## Calculated formation energy and band gap of crystals that contain gallium

The table below gives the formation energy and band gap of 15 crystals that contain gallium, all calculated with PBE+D3 in SIESTA.

| crystal | structure | formation energy (eV/atom) | band gap (eV) |
|---|---|---|---|
| Lu2AlGaO6 | R3 | -3.03 | 4.1 |
| Al2Ga2SiO8 | C2/m | -2.59 | 3.2 |
| CsRb3Ga4S8 | C2 | -1.25 | 3.0 |
| Al2GaInSiO8 | Cm | -2.45 | 2.3 |
| Ga5AsP4 | I-4 | -0.42 | 1.4 |
| GaP | wurtzite | -0.43 | 1.4 |
| Ga7InSe4S4 | Cm | -0.67 | 0.9 |
| Ga3InAsP3 | Amm2 | -0.36 | 0.8 |
| Al3GaSb4 | P-43m | -0.18 | 0.5 |
| AlGa3Sb4 | P-43m | -0.17 | 0.2 |
| Ga3InSb4 | Pmm2 | -0.15 | 0.0 |
| Ga4SbAsP2 | Cm | -0.30 | 0.0 |
| Al2GaIn2Sb5 | R3m | -0.14 | 0.0 |
| Ga2In3Sb3As2 | R3m | -0.14 | 0.0 |
| Ga4Sb2AsP | Pm | -0.25 | 0.0 |

There is a general tendency for the band gap to be smaller in crystals with a higher formation energy. One exception is AlGa3Sb4: its formation energy of -0.17 eV/atom is higher than the -0.30 eV/atom of Ga4SbAsP2, but its band gap, 0.2 eV, is larger than that of Ga4SbAsP2, 0.0 eV. Splitting the table gives a mean formation energy of -2.69 eV/atom for the 3 crystals that contain oxygen and of -0.37 eV/atom for all others.